## Table of density, linear thermal expansion coefficient at 300 K, Grüneisen parameter and Young's modulus for crystals of space group Immm

Here we collect 9 crystals of space group Immm and list their density, linear thermal expansion coefficient at 300 K, Grüneisen parameter and Young's modulus. All values were calculated with PET-OMAD-S, using UPET.

```
crystal  density (g/cm³)  linear thermal expansion at 300 K (×10⁻⁶/K)  Grüneisen parameter at 300 K  Young's modulus (GPa)
RbO                  3.9                                         27.8                          1.35                   21.8
TaPd2               14.3                                          9.4                          2.32                  211.1
NbPd2               11.1                                         10.6                          2.48                  216.5
VPd2                10.5                                          9.6                          2.16                  233.5
SiSn3O8              6.4                                          4.9                          1.05                  238.3
Hf3SiO8              8.6                                          4.3                          1.03                  272.1
WGe3O8               7.2                                          8.3                          1.56                  294.8
SiGe3O8              5.7                                          5.6                          1.26                  351.1
Si3GeO8              4.8                                          4.7                          1.22                  451.6
```

As a rule, the crystals with a larger linear thermal expansion coefficient at 300 K also have a larger Grüneisen parameter, though the rule is not strict. A counterexample is RbO, which has a larger linear thermal expansion coefficient at 300 K than TaPd2 (27.8 ×10⁻⁶/K against 9.4 ×10⁻⁶/K) and still a Grüneisen parameter that is smaller (1.35 against 2.32).

Along VPd2 9.6 ×10⁻⁶/K, NbPd2 10.6 ×10⁻⁶/K, TaPd2 9.4 ×10⁻⁶/K, where one element moves down its group, the linear thermal expansion coefficient at 300 K follows no single direction. Among the crystals that contain silicon, of which there are 4, the linear thermal expansion coefficient at 300 K averages 4.9 ×10⁻⁶/K. The rest of the table averages 13.1 ×10⁻⁶/K.